## Computed volume per atom, band gap and density for crystals that contain zinc

The volume per atom, band gap and density of the 8 crystals that contain zinc in the following table are calculated values, obtained with LDA as implemented in GPAW. The mean atomic mass is fixed by the formula of each crystal and is therefore not a calculated quantity.

```
crystal,structure,volume per atom (Å³),band gap (eV),density (g/cm³),mean atomic mass (u)
ZnTe,P6_422,24.07,0.532,6.66,96
ZnBeTeSe,R3m,21.41,1.446,5.45,70
ScZnGaC2,P-4m2,13.21,0.000,5.13,41
BaZnSbF,P4/nmm,22.46,0.000,6.35,86
Zn4WO7,F-43m,12.36,2.633,6.24,46
Li5Zn2,R-3m,14.73,0.000,2.66,24
MgZnCdTe3,P3m1,30.45,0.982,5.32,97
ZnCdHgSe3,P3m1,25.44,0.000,6.69,103
```

Among the entries, ZnCdHgSe3 has the highest density at 6.69 g/cm³, while Li5Zn2 has the lowest, at 2.66 g/cm³. There is a general tendency for the mean atomic mass to be higher in crystals whose density is higher. The tendency does not hold for every pair. BaZnSbF has the higher density (6.35 g/cm³ against 5.32 g/cm³ for MgZnCdTe3), yet its mean atomic mass of 86 u is lower than that of MgZnCdTe3, at 97 u. With a volume per atom of 30.45 Å³, against 22.46 Å³ for BaZnSbF, MgZnCdTe3 ends up less dense even though its atoms are heavier. Density equals mean atomic mass divided by volume per atom, and here the volume wins.

Volumes from LDA tend to come out slightly smaller than measured ones, which makes the densities slightly too high.